Table of net spin moment per atom and band gap for single layers that contain chlorine

The following table covers 10 single layers that contain chlorine and gives their net spin moment per atom and band gap as calculated with r2SCAN in GPAW. A prior PBE relaxation fixes the structures used here.

```
crystal  net moment per atom (μB)  band gap (eV)
TiCl3                         0.2           0.00
VAsCl                         0.4           0.00
VCl3                          0.5           0.00
Cr2ICl5                       0.8           2.01
Cr2I5Cl                       0.8           1.56
CrCl3                         0.8           2.51
CrI2Cl                        0.8           1.66
MnCl3                         1.0           0.00
FeCl3                         1.2           1.37
FeCl2                         1.3           0.00
```

The table shows no clear relation between the band gap and the net spin moment per atom. The net spin moment per atom ranges from 0.2 μB for TiCl3 up to 1.3 μB for FeCl2.